### Calculated change in volume per atom, maximum gap near the Fermi level and distance to the site's neighbours of point defects in crystals that contain oxygen

This section reports the change in volume per atom, maximum gap near the Fermi level and distance to the site's neighbours of 8 point defects in crystals that contain oxygen. The values were computed at the HISS+SOC level using the unnamed plane-wave code.

```
crystal       crystal structure                      defect  change in volume (%)  max. gap near the Fermi level (eV)  mean distance to neighbours (Å)
BaMg2P2O8                   R-3                    12.5% As                   1.0                                 8.2                            1.670
LaAsO4                   I4_1/a   P-doped, cell of 60 atoms                  -0.7                                 7.5                            1.541
ZnAl2O4                  spinel                      25% Se                   3.8                                 4.1                            2.133
Ta2O5                      Cmmm                      25% Bi                   2.9                                 3.7                            2.041
MgBi2O6                P4_2/mnm                    6.25% As                  -1.7                                 2.4                            1.849
La2Zn2SbAsO2               P4mm  Cd-doped, cell of 32 atoms                   1.1                                 1.0                            2.855
Bi2SeO2                  I4/mmm                      20% Te                   2.1                                 1.0                            3.569
Bi2TeO2                  I4/mmm                      25% Sb                   1.6                                 0.4                            2.096
```

Crystals with a larger maximum gap near the Fermi level tend to have a smaller distance to the site's neighbours. ZnAl2O4 with 25% Se and MgBi2O6 with 6.25% As run against this tendency. ZnAl2O4 with 25% Se has the larger maximum gap near the Fermi level (4.1 eV against 2.4 eV), yet its distance to the site's neighbours is larger (2.133 Å against 1.849 Å).